Calculated surface energy and mean nearest-neighbour distance of films that contain caesium

For each of 9 films that contain caesium, the workflow calculated the surface energy and mean nearest-neighbour distance with MACE-MPA-0, using MACE 0.3.16. The results are collected in the following table.

| crystal | crystal structure | film | surface energy (J/m²) | mean nearest-neighbour distance (Å) |
|---|---|---|---|---|
| CsBaI3(010) | Pnma | 5.2 Å | 0.112 | 3.46 |
| Cs2IBr(110) | P4/mmm | 15.5 Å | 0.149 | 3.82 |
| Cs2WCl6(111) | Fm-3m | 18.3 Å | 0.069 | 2.70 |
| Cs2MoCl6(111) | Fm-3m | 6.1 Å | 0.048 | 2.68 |
| Cs2GaAgCl6(11-20) | P-3m1 | 14.8 Å | 0.121 | 2.65 |
| CsInO2(11-20) | P6_3/mmc | 5.1 Å | 0.399 | 2.29 |
| CsI(110) | CsCl type | 13.2 Å | 0.141 | 4.03 |
| CsMnP(100) | P4/nmm | 5.7 Å | 0.408 | 2.67 |
| Cs2SnCl6(111) | Fm-3m | 18.6 Å | 0.072 | 2.76 |

The largest mean nearest-neighbour distance in this set belongs to CsI(110) (4.03 Å), and the smallest mean nearest-neighbour distance belongs to CsInO2(11-20) (2.29 Å). In this table, mean nearest-neighbour distance and surface energy show no clear relation to each other. A similar mean nearest-neighbour distance, 2.68 Å for Cs2MoCl6(111) and 2.67 Å for CsMnP(100), does not lead to a similar surface energy here: the values are 0.048 J/m² and 0.408 J/m².